## On the density of states near the Fermi level and distance to the site's neighbours of hafnium-doped crystals

Using the unnamed code with r2SCAN+D3(BJ), the density of states near the Fermi level and distance to the site's neighbours were computed for 7 hafnium-doped crystals. The table below summarises the results.

```
crystal    crystal structure                      defect  DOS within 0.4 eV of the Fermi level (states/eV per atom)  mean distance to neighbours (Å)
Th3Y              Cu3Au type  Hf-doped, cell of 32 atoms                                                       1.45                            3.488
Ta2Si                 I4/mcm  Hf-doped, cell of 24 atoms                                                       0.53                            3.021
TiNb2PtS8               P3m1  Hf-doped, cell of 48 atoms                                                       0.34                            2.515
NbAu2                 P6/mmm  Hf-doped, cell of 27 atoms                                                       0.32                            2.987
TiSe2              CdI2 type  Hf-doped, cell of 27 atoms                                                       0.27                            2.629
GeSeS                  P-3m1  Hf-doped, cell of 24 atoms                                                       0.17                            2.534
YSc4N5                I4/mmm  Hf-doped, cell of 50 atoms                                                       0.07                            2.214
```

A higher density of states near the Fermi level was usually found in the crystals whose distance to the site's neighbours was larger. One exception was Hf-doped TiSe2, whose distance to the site's neighbours of 2.629 Å was larger than the 2.515 Å of Hf-doped TiNb2PtS8, while its density of states near the Fermi level, 0.27 states/eV per atom, was lower than that of Hf-doped TiNb2PtS8, 0.34 states/eV per atom. The distance to the site's neighbours ranged from 2.214 Å for Hf-doped YSc4N5 to 3.488 Å for Hf-doped Th3Y.